### On the volume per atom and density of crystals that contain phosphorus

Using the unnamed code with PBE, the volume per atom and density were computed for 14 crystals that contain phosphorus. The table below summarises the results. The mean atomic mass did not come from the calculations. It was obtained directly from the formula of each crystal.

```
crystal                mean atomic mass (u)  volume per atom (Å³)  density (g/cm³)
Sb3P5 (F-43m)                         65.02                 36.46             2.96
InP (Pm-3n)                           72.90                 32.88             3.68
YTl4P (F-43m)                        156.23                 28.34             9.15
CdP3 (P6_3/mmc)                       51.33                 28.24             3.02
Sb5P2 (P2/m)                          95.82                 26.79             5.94
InP (P6_222)                          72.90                 23.69             5.11
Ge3P5 (R3m)                           46.59                 22.29             3.47
CdSiP2 (chalcopyrite)                 50.61                 21.67             3.88
Ga4AsP3 (P-4m2)                       55.84                 21.54             4.30
Na2P3 (P-3m1)                         27.78                 20.90             2.21
GaP (wurtzite)                        50.35                 20.85             4.01
Yb2OsP6 (Fm-3m)                       80.24                 17.64             7.55
Al2P3 (P4/mbm)                        29.38                 15.60             3.13
BP (Pmma)                             20.89                 10.17             3.41
```

Of the crystals in the table, YTl4P had the highest density, at 9.15 g/cm³, and Na2P3 the lowest, at 2.21 g/cm³. A higher density was usually found in the crystals whose mean atomic mass was higher. One exception was Sb3P5, whose mean atomic mass of 65.02 u was higher than the 46.59 u of Ge3P5, while its density, 2.96 g/cm³, was lower than that of Ge3P5, 3.47 g/cm³. Although the atoms of Sb3P5 were heavier on average, Sb3P5 was less dense than Ge3P5. This was because each atom occupied more volume, 36.46 Å³ compared with 22.29 Å³. Another such case was found for InP (Pm-3n) and Ga4AsP3. Of the two, InP (Pm-3n) had the higher mean atomic mass, at 72.90 u compared with 55.84 u for Ga4AsP3, but its density was lower, at 3.68 g/cm³ against 4.30 g/cm³. Since density is the mean atomic mass divided by the volume per atom, the larger volume per atom of InP (Pm-3n) (32.88 Å³, compared with 21.54 Å³ for Ga4AsP3) accounted for its lower density, although its atoms were heavier.